For 6 crystals that contain tellurium, Young's modulus, maximum zone-centre phonon frequency without LO shift, elastic constant C44 and minimum direct gap were calculated with PBE+D3(BJ), using SIESTA 5.4.2. The results are tabulated below.

\begin{tabular}{lrrrrr}
\hline
crystal & structure & Young's modulus (GPa) & max. phonon at Γ, no LO shift (cm⁻¹) & C44 (GPa) & minimum direct gap (eV) \\
\hline
Ga2TeSe & P-3m1 & 48 & 293.45 & 12 & 0.37 \\
MgZn3Te2S2 & P3m1 & 52 & 353.79 & 17 & 0.62 \\
CdTe & zinc blende & 31 & 140.79 & 16 & 0.78 \\
Mg3Ag2Te4 & P-43m & 24 & 271.00 & 9 & 1.07 \\
Na2Cd3Te4 & P-43m & 6 & 231.05 & 1 & 1.10 \\
BaLiTeF & P4/nmm & 63 & 396.28 & 34 & 2.89 \\
\hline
\end{tabular}

In most pairs of crystals, the one with the higher maximum zone-centre phonon frequency without LO shift also has the higher Young's modulus. An exception: Mg3Ag2Te4 has a higher maximum zone-centre phonon frequency without LO shift than CdTe (271.00 cm⁻¹, 140.79 cm⁻¹), while its Young's modulus of 24 GPa is lower than the 31 GPa of CdTe. The highest maximum zone-centre phonon frequency without LO shift in the table belongs to BaLiTeF (396.28 cm⁻¹), the lowest to CdTe (140.79 cm⁻¹).